**Band gaps of crystals of three elements**

The table holds band gaps for 16 crystals of three elements. The values come from WC calculations run in PySCF 2.15.1. The crystal structures were relaxed beforehand with PBE. The formula alone determines the mean atomic mass given in the table.

| crystal | structure | band gap (eV) | mean atomic mass (u) |
|---|---|---|---|
| TaNbBi2 | Imm2 | 0.00 | 172.95 |
| AlTlBi2 | P4/mmm | 0.00 | 162.33 |
| Ta2NbN3 | R32 | 0.00 | 82.80 |
| SiGe4Sn3 | P-43m | 0.00 | 84.34 |
| SiGe2Pb | P3m1 | 0.00 | 95.14 |
| GaTlBi2 | P4/mmm | 0.00 | 173.02 |
| Hg2TeSe | P3m1 | 0.00 | 151.94 |
| Al5AgSe8 | F-43m | 0.28 | 62.47 |
| CsGeBr3 | I4/mcm | 0.65 | 89.05 |
| CsSbSe2 | P2/c | 1.30 | 103.15 |
| CsGeBr3 | R3m | 1.49 | 89.05 |
| RbEuCl3 | cubic perovskite | 1.61 | 68.76 |
| PbTiO3 | P4mm | 1.75 | 60.61 |
| ScAl3N4 | Pm-3m | 2.02 | 22.74 |
| BaTiO3 | Amm2 | 2.28 | 46.64 |
| Cs2HfCl6 | Fm-3m | 4.19 | 73.00 |

As a rule, a higher mean atomic mass goes with a smaller band gap, though not in every case. The tendency fails for CsSbSe2 and Ta2NbN3. Although CsSbSe2 has the higher mean atomic mass (103.15 u against 82.80 u), its band gap is larger (1.30 eV against 0.00 eV). The 4 crystals that contain caesium have a mean band gap of 1.91 eV, the others one of 0.66 eV.